Calculations with r2SCAN, run in VASP, provide the band gap and electron affinity of the 13 films that contain nitrogen in the table below.

| crystal | crystal structure | film | band gap (eV) | electron affinity (eV) |
|---|---|---|---|---|
| GeSn2N4(010) | P2_1/m | 8.3 Å | 0.4 | 5.5 |
| TaNO(001) | P2_1/c | 5.2 Å | 2.2 | 4.5 |
| GaInAsN(11-20) | R3m | 7.2 Å | 0.3 | 4.5 |
| MgGeN2(11-20) | R3m | 6.4 Å | 1.3 | 3.9 |
| Al2InN3(110) | Cmc2_1 | 4.9 Å | 1.3 | 3.8 |
| Al3AsPN(11-20) | P3m1 | 7.3 Å | 1.7 | 3.8 |
| Sc2AlIn3N6(010) | C2/m | 9.6 Å | 0.6 | 3.4 |
| GaBN2(11-20) | P3m1 | 7.2 Å | 2.4 | 3.0 |
| AlGaPN(11-20) | P3m1 | 3.5 Å | 2.8 | 3.0 |
| Sc3InN4(100) | I4/mmm | 6.8 Å | 1.7 | 2.4 |
| CuSi2N3(110) | Cmc2_1 | 9.5 Å | 2.4 | 2.2 |
| MgSiN2(010) | Pna2_1 | 16.2 Å | 3.6 | 2.1 |
| KH2N(100) | P4_2/ncm | 7.4 Å | 2.5 | 0.9 |

Of all entries, GeSn2N4(010) has the largest electron affinity, at 5.5 eV, and KH2N(100) the smallest electron affinity, at 0.9 eV. In most cases, a crystal with a larger electron affinity shows a smaller band gap. The tendency does not hold for TaNO(001) and Sc2AlIn3N6(010). Although TaNO(001) has a larger electron affinity (4.5 eV against 3.4 eV), its band gap is larger than that of Sc2AlIn3N6(010) (2.2 eV against 0.6 eV).